Defect formation energy, maximum shift of a host atom and outward shift of the neighbours of silver vacancies in crystals that contain oxygen

The following table holds calculated values. It gives the defect formation energy, maximum shift of a host atom and outward shift of the neighbours for 6 silver vacancies in crystals that contain oxygen. The calculations used PBEsol in the unnamed code.

| crystal | crystal structure | defect | defect formation energy (eV) | max. shift of a host atom (Å) | mean outward shift of neighbours (Å) |
|---|---|---|---|---|---|
| Ag2CO3 | P2_1/m | Ag vacancy, cell of 35 atoms | -0.032 | 0.48 | 0.0 |
| Cu3AgO2 | R-3m | Ag vacancy, cell of 23 atoms | 0.443 | 0.23 | -0.2 |
| Ag2BiO3 | Pc | Ag vacancy (site 1 of 4), cell of 23 atoms | 0.833 | 0.32 | 0.2 |
| Ag2GeO3 | Pmmn | Ag vacancy, cell of 23 atoms | 0.903 | 0.16 | 0.1 |
| In2Ag3BiO6 | C2/m | Ag vacancy (site 2 of 2), cell of 35 atoms | 0.996 | 0.15 | 0.1 |
| BaAg2O2 | I4_1/amd | Ag vacancy, cell of 29 atoms | 1.082 | 0.31 | 0.2 |

Crystals with a larger outward shift of the neighbours mostly have a higher defect formation energy as well. The Ag vacancy in Ag2BiO3 and the Ag vacancy in In2Ag3BiO6 go against this tendency. The outward shift of the neighbours of the Ag vacancy in Ag2BiO3 is larger, at 0.2 Å against 0.1 Å. Yet its defect formation energy is lower, at 0.833 eV against 0.996 eV. All defects here carry no charge. The energies refer to exchanging atoms with the pure elements.